Calculated band gaps of crystals of 5 elements

The following values of band gaps were obtained from HSE06@PBE calculations in GPAW for 18 crystals of 5 elements. All calculations use crystal structures that had previously been relaxed with r2SCAN. The mean atomic mass is not a result of the calculations, but follows directly from the formula.

| crystal | structure | mean atomic mass (u) | band gap (eV) |
|---|---|---|---|
| AlGa2InSb2As2 | Cm | 84 | 0.66 |
| AlGa3InSbAs4 | Cm | 77 | 0.79 |
| Na4Ag4Te2SeS | I4mm | 74 | 0.94 |
| SnH5CI3N2 | Amm2 | 45 | 1.27 |
| Zn4Cd2SnPbTe8 | Pm | 115 | 1.35 |
| AlInHgTe2S2 | C2 | 95 | 1.51 |
| ZnAlInTe2S2 | C2 | 75 | 1.72 |
| Ba4Ge2Te3Se4S | Pm | 102 | 1.81 |
| ZnAg2HgAs2S6 | P1 | 69 | 2.35 |
| BaMg3Nb2Al2O12 | I4mm | 32 | 3.02 |
| KCdCO3F | P-6m2 | 33 | 3.76 |
| Mg2SiGeSn2O10 | Cm | 34 | 3.87 |
| SrCaHfSnO6 | Pmmm | 52 | 5.34 |
| Rb2KAsClF5 | I4mm | 42 | 5.44 |
| LiLaZrHfO6 | I-4 | 51 | 5.78 |
| LaLuYAlO6 | R3 | 53 | 5.93 |
| KBe2BBr2O3 | R32 | 31 | 6.02 |
| CsKHfH6O6 | R3 | 30 | 6.61 |

On the whole, a larger band gap goes together with a lower mean atomic mass in this table. One exception concerns LaLuYAlO6 and BaMg3Nb2Al2O12. The band gap is larger for LaLuYAlO6 (5.93 eV) than for BaMg3Nb2Al2O12 (3.02 eV), while the mean atomic mass of LaLuYAlO6, at 53 u, is higher than that of BaMg3Nb2Al2O12, at 32 u. Averaged over the 8 crystals that contain oxygen, the band gap is 5.04 eV. For the remaining crystals the mean is 1.78 eV.